## Computed Poisson's ratio and bulk modulus of crystals that contain nitrogen

Each row is one of 8 crystals that contain nitrogen. The columns hold the Poisson's ratio and bulk modulus. We calculated them in UPET 0.3.1 with PET-OMat-S+D3(BJ).

<table>
<tr><th>crystal</th><th>Poisson's ratio</th><th>bulk modulus (GPa)</th></tr>
<tr><td>YScN2 (R3m)</td><td>0.3689</td><td>127.2</td></tr>
<tr><td>Y2GaN3 (R3)</td><td>0.3593</td><td>125.0</td></tr>
<tr><td>Sc2Al2GaInN6 (Cm)</td><td>0.3290</td><td>157.6</td></tr>
<tr><td>Y3Al3InSbN8 (Pm)</td><td>0.2932</td><td>104.5</td></tr>
<tr><td>Y2InN3 (Immm)</td><td>0.2534</td><td>159.7</td></tr>
<tr><td>ScAlIn2N4 (R3m)</td><td>0.2517</td><td>193.9</td></tr>
<tr><td>ScAlInN3 (C2/m)</td><td>0.2436</td><td>208.1</td></tr>
<tr><td>ScAl2InN4 (P4/mmm)</td><td>0.2146</td><td>208.7</td></tr>
</table>

Compare the bulk modulus with the Poisson's ratio. On the whole, a higher bulk modulus comes with a lower Poisson's ratio. Take YScN2 and Y3Al3InSbN8. The bulk modulus of YScN2 is higher, 127.2 GPa against 104.5 GPa. But its Poisson's ratio is higher, 0.3689 against 0.2932. Here is a pair with almost the same bulk modulus: Sc2Al2GaInN6 at 157.6 GPa, Y2InN3 at 159.7 GPa. The Poisson's ratio tells them apart. It is 0.3290 for Sc2Al2GaInN6 and 0.2534 for Y2InN3. Of all crystals here, ScAl2InN4 has the highest bulk modulus: 208.7 GPa. Y3Al3InSbN8 has the lowest bulk modulus: 104.5 GPa. Some of these crystals exist only on paper. Calculations of this kind cannot show which of them can be made.